Listed below are 9 films with (111) faces together with their minimum direct gap, electron affinity and ionisation energy. Each value comes from a calculation with HSE06@PBE in GPAW. All calculations used structures that had been relaxed beforehand with r2SCAN.

\begin{tabular}{lrrrrr}
\hline
crystal & crystal structure & film & minimum direct gap (eV) & electron affinity (eV) & ionisation energy (eV) \\
\hline
Si(111) & diamond & 15.7 Å, H-capped & 2.3 & 3.562 & 5.043 \\
Cs2ZrI6(111) & Fm-3m & 13.3 Å & 3.2 & 3.078 & 6.224 \\
Mg2Si(111) & antifluorite & 14.6 Å & 1.8 & 2.627 & 3.522 \\
CaCl2(111) & fluorite & 11.5 Å & 6.8 & 1.835 & 8.312 \\
K2Te(111) & antifluorite & 4.8 Å & 2.7 & 1.317 & 3.912 \\
Li2Se(111) & antifluorite & 17.4 Å & 4.0 & 1.132 & 5.122 \\
CaF2(111) & fluorite & 9.4 Å & 9.0 & 1.102 & 9.841 \\
SrF2(111) & fluorite & 16.6 Å & 8.5 & 1.042 & 9.498 \\
C(111) & diamond & 10.3 Å, H-capped & 3.4 & 0.678 & 4.115 \\
\hline
\end{tabular}

The minimum direct gap and the electron affinity mostly move in opposite directions. A crystal with a larger minimum direct gap usually has a smaller electron affinity. Comparing CaCl2(111) with C(111) shows an exception. The minimum direct gap of CaCl2(111) is larger (6.8 eV against 3.4 eV), while its electron affinity is larger (1.835 eV against 0.678 eV). At the upper end of the electron affinity values is Si(111), with 3.562 eV. At the lower end is C(111), with 0.678 eV.